Values of change in volume per atom and density of states near the Fermi level for point defects in crystals that contain nitrogen

This table covers 9 point defects in crystals that contain nitrogen. For each crystal it gives change in volume per atom and density of states near the Fermi level, as calculated with PBEsol in Quantum ESPRESSO.

| crystal | crystal structure | defect | change in volume (%) | DOS within 0.4 eV of the Fermi level (states/eV per atom) |
|---|---|---|---|---|
| TiNbN2 | I4_1/amd | 25% Ta | 0.0 | 0.450 |
| HfTi4N5 | I4/m | 25% Zr | 0.2 | 0.416 |
| Zr4TiCN4 | Immm | 25% O | 0.3 | 0.393 |
| W2MoN3 | P-6m2 | B-doped, cell of 24 atoms | 0.6 | 0.474 |
| ZrNbCN | R3m | 25% B | 1.2 | 0.332 |
| Zr4Al2CN | P-3m1 | P-doped, cell of 32 atoms | 2.0 | 0.389 |
| NbN | WC type | 12.5% Bi | 5.4 | 0.219 |
| TaWCN | Pmm2 | 25% Si | 6.1 | 0.154 |
| Ti5NbC3N3 | Cm | 16.7% Se | 6.3 | 0.338 |

The change in volume per atom and the density of states near the Fermi level tend to move in opposite directions in this table. Compare B-doped W2MoN3 with HfTi4N5 with 25% Zr. The change in volume per atom of B-doped W2MoN3 is larger: 0.6 % against 0.2 %. The density of states near the Fermi level of B-doped W2MoN3 is higher: 0.474 states/eV per atom against 0.416 states/eV per atom. Of the crystals in the table, Ti5NbC3N3 with 16.7% Se has the largest change in volume per atom, at 6.3 %. The smallest change in volume per atom belongs to TiNbN2 with 25% Ta, at 0.0 %.